Using UPET with PET-OMAD-S, I obtained volume per atom, density and formation energy for 11 crystals that contain titanium. These are listed in the table. Calculations of this kind say nothing about whether each of these crystals can be made, and some exist only on paper.

```
crystal,volume per atom (Å³),density (g/cm³),formation energy (eV/atom)
TiCdP2 (R3m),21.8,4.2,-0.23
Ti4Al2CN (P-3m1),13.2,4.3,-1.03
Ti3MoSi8 (P2/m),13.7,4.7,-0.51
Ti3MoSi4 (Pm),14.3,5.1,-0.74
Zr2HfTiSi8 (Amm2),15.6,5.6,-0.71
ZrTi2CN2 (I4/mmm),10.5,6.0,-1.55
Zr3Ti4N7 (C2/m),10.4,6.4,-1.91
TiGe3 (I4/mmm),16.4,6.7,-0.17
TiNb4VN6 (Pmm2),10.0,7.6,-1.30
Ti2Pd3 (Cmcm),15.0,9.2,-0.63
TiTa2Al (P4/mmm),16.8,10.8,-0.05
```

The largest value of volume per atom in this set, 21.8 Å³, is that of TiCdP2. The smallest, 10.0 Å³, is that of TiNb4VN6. Crystals with a higher formation energy mostly have a larger volume per atom as well. Ti3MoSi8 and Zr2HfTiSi8 are an exception. Ti3MoSi8 has the higher formation energy (-0.51 eV/atom against -0.71 eV/atom). Yet its volume per atom is smaller, at 13.7 Å³ against 15.6 Å³. The 4 crystals that contain nitrogen have a mean volume per atom of 11.0 Å³. The others have a mean of 16.2 Å³.